15 crystals that contain calcium were calculated with PBEsol in CP2K. The table gives their Debye temperature, Young's modulus, formation energy and mean nearest-neighbour distance.

```
crystal        structure  elastic Debye temperature (K)  Young's modulus (GPa)  formation energy (eV/atom)  mean nearest-neighbour distance (Å)
Ca4SO3             Pm-3m                            588                 150.88                       -2.55                               2.5442
Ca3AsBr3           Pm-3m                            280                  59.72                       -1.85                               2.9375
CaPbCl4             R-3m                            199                  34.60                       -1.86                               2.9041
Ca4S3O             Pm-3m                            497                 113.62                       -2.25                               2.7564
CaTaNO2           P4/mmm                            603                 316.97                       -2.49                               2.1449
SrCa2AsBr3        P4/mmm                            258                  55.07                       -1.85                               2.9835
Ca3La3Cd2           R-3m                            146                  25.42                       -0.07                               3.5339
CaPbB4C4            I422                            576                 189.19                        0.05                               1.8028
Ca3Ga              Fm-3m                            230                  31.54                       -0.11                               3.3868
Ca4Te3Se           Pm-3m                            276                  71.49                       -1.76                               3.1148
Ca6SiBiN2          Fm-3m                            407                 109.07                       -0.89                               2.6130
CaAuAs      half-Heusler                            199                  58.11                       -0.73                               2.8188
CaHgC2O6             R-3                            304                  58.56                       -1.63                               1.5129
CaCl2           fluorite                            275                  38.28                       -2.49                               2.8877
Sr2CaAsBr3        P4/mmm                            240                  51.62                       -1.86                               3.0295
```

Of all entries, CaTaNO2 reaches the highest Debye temperature (603 K), while Ca3La3Cd2 has the lowest (146 K). Crystals with a higher Debye temperature mostly have a higher Young's modulus as well. CaCl2 and CaAuAs go against this: CaCl2 has the higher Debye temperature (275 K against 199 K), yet its Young's modulus is lower, 38.28 GPa against 58.11 GPa. For the remaining entries the mean Debye temperature is 281 K, against 498 K for the 4 that contain oxygen.